# Formation energy, volume per atom and density calculated for crystals that contain indium

Calculations with PBEsol in VASP 6.6.1 give the formation energy, volume per atom and density of the 12 crystals that contain indium listed in the table below. One column stands apart: the mean atomic mass is fixed by the formula and is not a result of the calculations.

```
crystal            mean atomic mass (u)  formation energy (eV/atom)  volume per atom (Å³)  density (g/cm³)
Al5InP6 (C222)                       36                     -0.5084                  21.2             2.84
V2InCuO6 (P4/mmm)                    38                     -1.6512                  10.5             5.96
Sc5In2N7 (C2/m)                      39                     -1.4195                  11.6             5.65
AlGaIn2O6 (Imm2)                     42                     -2.0137                  15.8             4.45
Y2Sc3InN6 (C2/m)                     43                     -1.6024                  12.5             5.68
YAlInN3 (P2_1)                       45                     -1.0395                  14.1             5.34
In5BP2N4 (P3m1)                      59                      0.0070                  16.4             5.94
GaIn3N4 (P-43m)                      59                     -0.1416                  14.4             6.79
In6PN5 (Cm)                          66                      0.0262                  16.9             6.47
Al2In2BAs5 (R3m)                     67                     -0.0657                  23.1             4.81
InAg7Se4 (C2/m)                      99                     -0.0001                  22.7             7.24
InAu2Sn (Pmn2_1)                    157                     -0.1928                  21.3            12.26
```

- As a broad tendency, the crystals with the higher mean atomic mass are also those with the higher formation energy, but the tendency admits exceptions.
- Compare InAu2Sn with In5BP2N4. The mean atomic mass is 157 u for InAu2Sn and 59 u for In5BP2N4, so that of InAu2Sn is higher. Even so, the formation energy of InAu2Sn, -0.1928 eV/atom, is lower than that of In5BP2N4, 0.0070 eV/atom.
- If we separate the 3 crystals that contain phosphorus from the rest, the mean formation energy is -0.1584 eV/atom in the first group and -0.9029 eV/atom in the second.